# Status of the volume per atom and density of states near the Fermi level calculations for crystals of space group I4/mmm

In this round I calculated volume per atom and density of states near the Fermi level for 9 crystals of space group I4/mmm using the unnamed code with HISS, and I list the values here.

```
crystal,volume per atom (Å³),DOS within 0.2 eV of the Fermi level (states/eV per atom)
LiAu8,17.0,0.2
ZrPt8,15.4,0.7
Pt,15.1,0.8
CuPt8,14.7,0.6
Fe2NiPt5,14.4,0.3
Ir,14.3,0.5
CuRh2,13.1,0.8
Zr3C2N,12.5,0.2
ZrNb2CN2,11.1,0.3
```

Among these results, ZrNb2CN2 has the smallest volume per atom (11.1 Å³) and LiAu8 the largest volume per atom (17.0 Å³). I see no clear relation between volume per atom and density of states near the Fermi level in this table. The mean volume per atom differs between the two groups, at 13.0 Å³ for the 3 crystals that contain zirconium and 14.8 Å³ for all others.